Calculated densities of states near the Fermi level of crystals that contain carbon

For 11 crystals that contain carbon, the densities of states near the Fermi level were computed with LAK using VASP 6.6.1, and the results are given in the table. The geometries come from an earlier relaxation with r2SCAN+rVV10. Values of the mean atomic mass come from the chemical formula alone and are not outputs of the calculations.

| crystal | structure | mean atomic mass (u) | DOS within 0.2 eV of the Fermi level (states/eV per atom) |
|---|---|---|---|
| Si4Ge2PbC3 | Imm2 | 50.08 | 0.124 |
| Si4Ge2SnC3 | Imm2 | 41.23 | 0.135 |
| Si3GeC4 | Pmm2 | 25.62 | 0.150 |
| HfSi4Ge2C3 | Imm2 | 47.21 | 0.207 |
| ZrSi4Ge2C3 | Imm2 | 38.49 | 0.225 |
| TaSiC2 | Pmm2 | 58.26 | 0.276 |
| SiSnPbC | R3m | 91.50 | 0.291 |
| SiPbC2 | Pmm2 | 64.83 | 0.297 |
| SiGe2C | R3m | 46.34 | 0.301 |
| SiSn2C | R3m | 69.38 | 0.401 |
| TaSnPbC | R3m | 129.72 | 0.515 |

There is a general tendency for the density of states near the Fermi level to be higher when the mean atomic mass is higher. The tendency does not hold for Si4Ge2PbC3 and ZrSi4Ge2C3: Si4Ge2PbC3 has the higher mean atomic mass of the two, 50.08 u against 38.49 u, but its density of states near the Fermi level, 0.124 states/eV per atom, is lower than that of ZrSi4Ge2C3, 0.225 states/eV per atom. Among these crystals, TaSnPbC shows the highest density of states near the Fermi level (0.515 states/eV per atom), while Si4Ge2PbC3 shows the lowest (0.124 states/eV per atom).